# Computed densities of crystals that contain lanthanum

Below are PBE values of densities for 18 crystals that contain lanthanum, obtained with VASP. The mean atomic mass requires no calculation beyond the formula.

\begin{tabular}{lrrr}
\hline
crystal & structure & density (g/cm³) & mean atomic mass (u) \\
\hline
La2Ir & P6/mmm & 10.56 & 156.68 \\
LaTaTl3 & R-3m & 8.66 & 186.60 \\
La2HfO2 & P6/mmm & 7.23 & 97.66 \\
La2O & P2/m & 7.03 & 97.94 \\
La3Te4 & I-43d & 6.79 & 132.45 \\
LaTe & rock salt & 6.49 & 133.25 \\
La2AsN & P4/mmm & 6.15 & 91.69 \\
La2O3 & Pm-3m & 5.65 & 65.16 \\
La2SnO5 & Cmcm & 5.51 & 59.57 \\
LaC & P6\_3/mmc & 5.25 & 75.46 \\
La3N & P6\_3/mmc & 5.17 & 107.68 \\
La3LuO2 & Immm & 4.93 & 103.95 \\
CsLaGe & R-3m & 4.75 & 114.82 \\
La3Si2F & P4/mmm & 4.68 & 81.98 \\
LaSc3S & Pm-3m & 4.02 & 61.17 \\
LaF5 & P-6m2 & 3.94 & 38.98 \\
Na3LaO3 & Pm-3m & 3.21 & 36.55 \\
LaBe2 & P4/mmm & 2.65 & 52.31 \\
\hline
\end{tabular}

Extremes of density: La2Ir at 10.56 g/cm³ and LaBe2 at 2.65 g/cm³. Where the density is higher, the mean atomic mass is usually higher too. One departure: La2AsN exceeds CsLaGe in density (6.15 g/cm³ against 4.75 g/cm³), while its mean atomic mass of 91.69 u is lower than the 114.82 u of CsLaGe. Although its atoms are heavier, CsLaGe is the less dense of the two. Its volume per atom is 40.2 Å³, against 24.7 Å³ for La2AsN.